I ran LDA calculations in CP2K for 8 films with (110) faces, and the table collects the resulting minimum direct gap, electron affinity and ionisation energy. I used crystal structures that had already been relaxed with PBEsol.

| crystal | crystal structure | film | minimum direct gap (eV) | electron affinity (eV) | ionisation energy (eV) |
|---|---|---|---|---|---|
| SiGe(110) | zinc blende | 9.8 Å, H-capped | 1.092 | 3.26 | 4.35 |
| Sc2InN3(110) | I4/mmm | 4.5 Å | 0.997 | 3.38 | 4.38 |
| Ge(110) | Ia-3 | 4.9 Å, H-capped | 1.527 | 3.14 | 4.57 |
| Si(110) | C2/m | 6.5 Å, H-capped | 2.345 | 3.08 | 5.17 |
| InCuSe2(110) | I-42d | 4.1 Å | 1.275 | 4.21 | 5.48 |
| CsBrF(110) | I4/mmm | 12.1 Å | 2.501 | 3.36 | 5.83 |
| KF(110) | rock salt | 15.0 Å | 4.862 | 1.04 | 5.90 |
| Si2N2O(110) | – | 9 Å, N at the surface | 3.923 | 3.33 | 7.17 |

If I sort the table by ionisation energy, Si2N2O(110) comes out on top at 7.17 eV and SiGe(110) at the bottom at 4.35 eV. I see a general tendency for the minimum direct gap to be larger when the ionisation energy is higher. It is a tendency, not a law. The rule does not hold for Sc2InN3(110) compared with SiGe(110). Its ionisation energy is higher (4.38 eV versus 4.35 eV), but its minimum direct gap is smaller (0.997 eV versus 1.092 eV). CsBrF(110) and KF(110) have almost the same ionisation energy, 5.83 eV and 5.90 eV, but clearly different minimum direct gaps: 2.501 eV and 4.862 eV.